The Debye temperature and shear modulus of crystals that contain tantalum

This table lists the Debye temperature and shear modulus of 14 crystals that contain tantalum. All values were calculated with PET-OMat-S in UPET.

| crystal | elastic Debye temperature (K) | shear modulus (GPa) |
|---|---|---|
| Ta2Nb2WSi5 (R-3m) | 310.6 | 48 |
| TiTaAlRu (Pmmm) | 342.1 | 62 |
| TiTaMo2Si4 (Pmm2) | 401.2 | 64 |
| TaIrRuGe (P4mm) | 306.8 | 77 |
| TaCoSn (half-Heusler) | 338.3 | 79 |
| TaAs (NiAs type) | 366.3 | 100 |
| TaNb3Mo2C3 (P3m1) | 463.9 | 103 |
| TaV4CrO12 (Cmmm) | 657.8 | 103 |
| TiTa3Si2 (Fmm2) | 402.2 | 105 |
| TaNbCo12Mo2 (P-6m2) | 485.9 | 115 |
| TaW12Mo (P-1) | 352.9 | 131 |
| TiTa2Nb3C6 (Pm) | 627.2 | 169 |
| Ta2CrW3C6 (Cm) | 584.2 | 205 |
| Ta3VB4 (Pm) | 616.6 | 210 |

A rough rule holds in this set. A higher Debye temperature tends to come with a higher shear modulus. Treat it as a tendency only. The trend does not hold for every pair. Compare TaNb3Mo2C3 with TaW12Mo. The Debye temperature of TaNb3Mo2C3 is 463.9 K, that of TaW12Mo is 352.9 K. But the shear modulus of TaNb3Mo2C3 is lower, at 103 GPa against 131 GPa.

Another exception is TaV4CrO12 compared with Ta2CrW3C6. The Debye temperature of TaV4CrO12 is higher (657.8 K vs. 584.2 K). Its shear modulus, however, is lower (103 GPa vs. 205 GPa). In this set, Ta3VB4 has the highest shear modulus: 210 GPa. Ta2Nb2WSi5 lies at the other end, with 48 GPa. In this table, 3 crystals contain carbon. Their mean shear modulus is 159 GPa. The remaining crystals average 99 GPa.